**Point defects in crystals that contain hafnium: calculated change in volume per atom and density of states near the Fermi level**

For 10 point defects in crystals that contain hafnium, the change in volume per atom and density of states near the Fermi level were calculated with r2SCAN using GPAW, and the results are collected in the following table.

```
crystal      crystal structure                                          defect  change in volume (%)  DOS within 0.4 eV of the Fermi level (states/eV per atom)
Ca3Hf3Sn2C2              P-4m2                                        16.7% Ta                  -0.9                                                        0.4
HfB2                    P6/mmm                                          25% Mg                  -0.7                                                        0.1
HfAl3                   I4/mmm                      Ga-doped, cell of 32 atoms                   0.0                                                        0.2
ZrHfCN                     R3m                                           25% O                   0.1                                                        0.2
Zr3HfCN3                  P3m1                                         16.7% O                   0.2                                                        0.2
Hf2VN3                   P-3m1                                          25% Zr                   0.3                                                        0.5
Hf8C5                     R-3m                                        12.5% Zr                   0.6                                                        0.4
HfPd2                   I4/mmm  20% Y, +2.4% biaxial strain in the (001) plane                   1.6                                                        0.6
HfTiN2                  P4/nmm                                           25% C                   1.8                                                        0.3
HfC                  rock salt                      Ge-doped, cell of 32 atoms                   3.3                                                        0.1
```

Neither a rising nor a falling tendency of the density of states near the Fermi level with the change in volume per atom can be made out in these data. At 3.3 %, the change in volume per atom of Ge-doped HfC is largest among these crystals, and at -0.9 %, that of Ca3Hf3Sn2C2 with 16.7% Ta is smallest.